Films that contain iron, calculated surface energy and maximum atomic spin moment

We calculated the surface energy and maximum atomic spin moment of 16 films that contain iron with PBEsol, using Quantum ESPRESSO. The results are collected in the table.

```
crystal,crystal structure,film,surface energy (J/m²),max. spin moment of an atom (μB)
Fe2RuPb(110),Heusler,6.5 Å,1.102,2.8
SrFePdGe2(100),I-4m2,8.5 Å,1.229,2.1
Fe2Ni2AsP(11-20),R-3m,5.6 Å,1.599,2.0
FeNi4Pd2(100),C2/m,4.2 Å,2.220,3.0
FeCu(11-20),R-3m,4.9 Å,2.275,2.7
FeNi3(111),Cu3Au type,6.0 Å,2.403,3.0
FeCoP(001),Pnma,12.9 Å,2.416,2.0
ScTaFeRu(110),P4mm,6.6 Å,2.541,1.2
FeNi(10-11),R-3m,8.5 Å,2.570,2.8
V2FeRu(110),P4/mmm,8.3 Å,2.724,1.2
FeCo2(11-20),P-3m1,3.7 Å,2.799,2.9
MnFe3NiPt(110),P4mm,5.4 Å,2.820,3.6
FeCo5(11-20),P-6m2,3.7 Å,2.843,2.9
FeCoNi2B2(110),Fmm2,5.4 Å,2.884,2.4
FeW3(110),Fm-3m,4.4 Å,3.108,1.7
Fe4B3(001),C2/c,3.7 Å,3.810,2.1
```

In this table, the maximum atomic spin moment and the surface energy showed no clear relation to each other. The mean maximum atomic spin moment was 1.7 μB among the 3 crystals that contain ruthenium and 2.6 μB among the rest.